### Computed change in volume per atom, distance to the site's neighbours and density of states near the Fermi level for point defects in crystals that contain titanium

For 12 point defects in crystals that contain titanium, the table gives the change in volume per atom, distance to the site's neighbours and density of states near the Fermi level. These are calculated values, obtained with LDA in VASP.

```
crystal     crystal structure                      defect  change in volume (%)  mean distance to neighbours (Å)  DOS within 0.4 eV of the Fermi level (states/eV per atom)
TiFeCoRe                 P4mm                      25% Hf                   2.1                            2.795                                                      1.382
Ti3Hg              Cu3Au type  Zn-doped, cell of 32 atoms                  −1.1                            2.783                                                      1.284
TiMoSi2                  Pmm2  Zn-doped, cell of 32 atoms                   0.0                            2.742                                                      0.496
TiAl3Mo3                   R3   V-doped, cell of 35 atoms                  −0.6                            2.693                                                      0.774
ZrHf2TiSi8                 Pm  As-doped, cell of 24 atoms                   0.6                            2.680                                                      0.303
TiAlRu2                P4/mmm                      25% Ag                   3.6                            2.663                                                      0.373
TiVPb2O6               P4/mmm                    16.7% As                  22.1                            2.634                                                      0.219
HfTiN2                 P4/mmm  Sn-doped, cell of 32 atoms                   2.1                            2.195                                                      0.365
Ti2Nb2CN3              I4/mmm   B-doped, cell of 32 atoms                   0.9                            2.168                                                      0.399
TiNb3Al2C2               P3m1   N-doped, cell of 32 atoms                  −0.3                            2.144                                                      0.365
ThTiB4                   Cmmm                     12.5% C                  −2.7                            1.800                                                      0.272
MgTiB4                 P6/mmm                     6.25% C                  −1.2                            1.678                                                      0.190
```

In this table, TiFeCoRe with 25% Hf has the highest density of states near the Fermi level, at 1.382 states/eV per atom, and MgTiB4 with 6.25% C the lowest, at 0.190 states/eV per atom. There is a tendency for the density of states near the Fermi level and the distance to the site's neighbours to rise together, so a higher density of states near the Fermi level usually comes with a larger distance to the site's neighbours. Compare B-doped Ti2Nb2CN3 and As-doped ZrHf2TiSi8. The density of states near the Fermi level is higher for B-doped Ti2Nb2CN3 (0.399 states/eV per atom against 0.303 states/eV per atom), but the distance to the site's neighbours of B-doped Ti2Nb2CN3 is smaller (2.168 Å against 2.680 Å), contrary to the trend. Comparing N-doped TiNb3Al2C2 with TiVPb2O6 with 16.7% As gives a further exception. The density of states near the Fermi level is higher for N-doped TiNb3Al2C2 (0.365 states/eV per atom against 0.219 states/eV per atom), but the distance to the site's neighbours of N-doped TiNb3Al2C2 is smaller (2.144 Å against 2.634 Å).